Calculated values (PBEsol, VASP 6.6.1) of the maximum shift of a host atom and maximum atomic spin moment are listed for 13 point defects in crystals that contain chromium.

| crystal | crystal structure | defect | max. shift of a host atom (Å) | max. spin moment of an atom (μB) |
|---|---|---|---|---|
| CrCS | Pmn2_1 | Cr vacancy, cell of 23 atoms | 0.38 | 0.37 |
| CrSi2 | P6_222 | Cr-on-Si antisite, cell of 27 atoms | 0.06 | 1.86 |
| CrN | I4/mmm | N vacancy, cell of 31 atoms | 0.03 | 2.18 |
| CrSb2 | I4/mcm | Li interstitial, cell of 25 atoms | 0.34 | 2.52 |
| Cr2O3 | R-3c | Cr vacancy, cell of 39 atoms | 0.13 | 2.59 |
| Cr2Se3 | R-3 | O interstitial, cell of 31 atoms | 0.74 | 2.65 |
| MgCr2O4 | spinel | Mg vacancy, cell of 27 atoms | 0.13 | 2.67 |
| NaCrO2 | C2/m | O interstitial, cell of 33 atoms | 0.56 | 2.68 |
| CrBO3 | R-3c | Cr vacancy, cell of 39 atoms | 0.21 | 2.71 |
| ZnCr2O4 | spinel | Cr vacancy, cell of 27 atoms | 0.27 | 2.76 |
| CrCuS2 | R3m | S-on-Cu antisite, cell of 28 atoms | 1.01 | 2.78 |
| CrGaO3 | R3c | Ga-on-Cr antisite, cell of 40 atoms | 0.02 | 2.82 |
| Cr2CdSe4 | spinel | Cd-on-Cr antisite, cell of 28 atoms | 0.26 | 2.94 |

Of all entries, the Cd-on-Cr antisite in Cr2CdSe4 has the largest maximum atomic spin moment and the Cr vacancy in CrCS the smallest: 2.94 μB and 0.37 μB. Maximum atomic spin moment and maximum shift of a host atom appear unrelated in these data.